The table below lists defect formation energy and maximum shift of a host atom for 9 oxygen interstitials in crystals that contain lead. All values were calculated at the PBEsol level with VASP 6.6.1.

```
crystal    crystal structure                            defect  defect formation energy (eV)  max. shift of a host atom (Å)
Zr3PbO4F6              Fm-3m  O interstitial, cell of 29 atoms                         3.159                           0.16
Pt3Pb             Cu3Au type  O interstitial, cell of 33 atoms                         1.341                           0.33
Pb3SeS2                P-3m1  O interstitial, cell of 37 atoms                        -0.438                           0.47
BaTi2PbO6               Pmm2  O interstitial, cell of 31 atoms                         1.446                           0.49
PbS                rock salt  O interstitial, cell of 33 atoms                        -0.338                           0.50
CdPbSeS                  R3m  O interstitial, cell of 29 atoms                        -0.771                           0.55
Pb2TeS                  R-3m  O interstitial, cell of 29 atoms                        -0.449                           0.66
PbTe               rock salt  O interstitial, cell of 33 atoms                        -0.617                           0.69
TiNbPb2O6             P4/mmm  O interstitial, cell of 31 atoms                        -1.845                           1.06
```

Of the crystals listed, the O interstitial in Zr3PbO4F6 has the highest defect formation energy, at 3.159 eV, and the O interstitial in TiNbPb2O6 the lowest, at -1.845 eV. The maximum shift of a host atom and the defect formation energy broadly move in opposite directions: a larger maximum shift of a host atom usually comes with a lower defect formation energy. The tendency does not hold for the O interstitial in BaTi2PbO6 compared with the O interstitial in Pt3Pb. With a larger maximum shift of a host atom (0.49 Å, against 0.33 Å for the O interstitial in Pt3Pb), the O interstitial in BaTi2PbO6 has a higher defect formation energy, 1.446 eV against 1.341 eV. Energies are for neutral defects, with the pure elements as the source and sink of exchanged atoms.